This file holds band gap, lattice parameter c and mean nearest-neighbour distance for 7 crystals of space group P312. The values come from PBE+D3(BJ) calculations run in VASP.

| crystal | band gap (eV) | c (Å) | mean nearest-neighbour distance (Å) |
|---|---|---|---|
| ZrHfCl6 | 0.00 | 6.04 | 2.506 |
| GePbI6 | 0.00 | 6.81 | 2.891 |
| BiSbI6 | 1.85 | 6.91 | 3.043 |
| GePbBr6 | 0.92 | 6.40 | 2.584 |
| ZrHfTaSe6 | 0.00 | 6.07 | 2.621 |
| GePbCl6 | 2.07 | 6.01 | 2.402 |
| TaVSnS6 | 0.00 | 5.53 | 2.432 |

Sorting by mean nearest-neighbour distance roughly sorts by lattice parameter c too. Crystals with a larger mean nearest-neighbour distance mostly have a larger lattice parameter c. The trend does not hold for ZrHfTaSe6 and GePbBr6. Mean nearest-neighbour distance: 2.621 Å for ZrHfTaSe6, 2.584 Å for GePbBr6. Lattice parameter c: 6.07 Å for ZrHfTaSe6, 6.40 Å for GePbBr6. So ZrHfTaSe6 has the larger mean nearest-neighbour distance, but its lattice parameter c is smaller. The lattice parameter c increases step by step down the group: GePbCl6 6.01 Å, GePbBr6 6.40 Å, GePbI6 6.81 Å.